### Band gap and ionisation energy of films that contain sulfur

The table below lists the band gap and ionisation energy of 7 films that contain sulfur, calculated with optB86b-vdW in VASP. Structural relaxation was done separately with PBE, and the relaxed structures were used as input.

```
crystal,crystal structure,film,band gap (eV),ionisation energy (eV)
Sn2PbS3(10-10),P-3m1,14.5 Å,0.745,4.97
Nb2S5(100),C2,19.5 Å,0.627,6.38
La2SO2(11-20),P-3m1,6.1 Å,2.025,4.17
SnS(010),Pnma,6.0 Å,0.885,5.31
Cd2SeS(11-20),R-3m,4.0 Å,0.973,5.50
Pb5TeS4(11-20),R-3m,8.6 Å,1.248,4.85
SnPb2S3(010),P2_1/m,8.4 Å,1.338,4.80
```

A higher ionisation energy mostly goes together with a smaller band gap in this table. Exceptions exist, such as Cd2SeS(11-20) compared with Sn2PbS3(10-10). The ionisation energy of Cd2SeS(11-20) (5.50 eV) is higher than that of Sn2PbS3(10-10) (4.97 eV), but its band gap (0.973 eV) is larger than 0.745 eV. The highest ionisation energy in the table is found for Nb2S5(100) (6.38 eV), and the lowest ionisation energy for La2SO2(11-20) (4.17 eV).